**Crystals that contain lanthanum: calculated mean nearest-neighbour distance, elastic constant C11 and bulk modulus**

Here are the mean nearest-neighbour distance, elastic constant C11 and bulk modulus I calculated for 15 crystals that contain lanthanum, using r2SCAN as implemented in VASP.

```
crystal           structure  mean nearest-neighbour distance (Å)  C11 (GPa)  bulk modulus (GPa)
LaAlO3                 R-3c                                 2.03      243.6                 202
KLaTi2O6             P4/mmm                                 2.10      337.0                 193
LaNbSi2O8             I-4m2                                 1.74      341.4                 188
KLaHf2O6             P4/mmm                                 2.20      349.9                 183
LaScO3     cubic perovskite                                 2.20      349.5                 172
KLaZr2O6             P4/mmm                                 2.23      314.4                 169
La2O3                 P-3m1                                 2.44      211.1                 123
LaY3Se4               Pm-3m                                 2.93      201.1                  82
LaP               rock salt                                 3.03      169.4                  76
LaCdHg2             Heusler                                 3.20       82.6                  63
LaIn2Sn              P4/mmm                                 3.32       90.0                  56
LaSnPb2              P4/mmm                                 3.46       76.8                  54
LaCd              CsCl type                                 3.40       58.0                  46
La3Pb            Cu3Au type                                 3.59       62.8                  42
LaMg3                 Fm-3m                                 3.24       63.8                  39
```

No crystal in the table has a bulk modulus above that of LaAlO3, which is 202 GPa, or below that of LaMg3, which is 39 GPa. The mean nearest-neighbour distance tends to move opposite to the bulk modulus, in the sense that crystals whose bulk modulus is higher mostly have a smaller mean nearest-neighbour distance. Not every pair fits, though. LaSnPb2 has a bulk modulus of 54 GPa and LaMg3 one of 39 GPa, so LaSnPb2 is the one with the higher bulk modulus, and still its mean nearest-neighbour distance of 3.46 Å is larger than the 3.24 Å of LaMg3. Take KLaTi2O6 193 GPa, KLaZr2O6 169 GPa, KLaHf2O6 183 GPa, where one element moves down its group and the rest stay the same. The bulk modulus changes direction along the way. Among the crystals that contain oxygen, of which there are 7, the mean bulk modulus comes to 176 GPa. The other crystals have a mean of 57 GPa.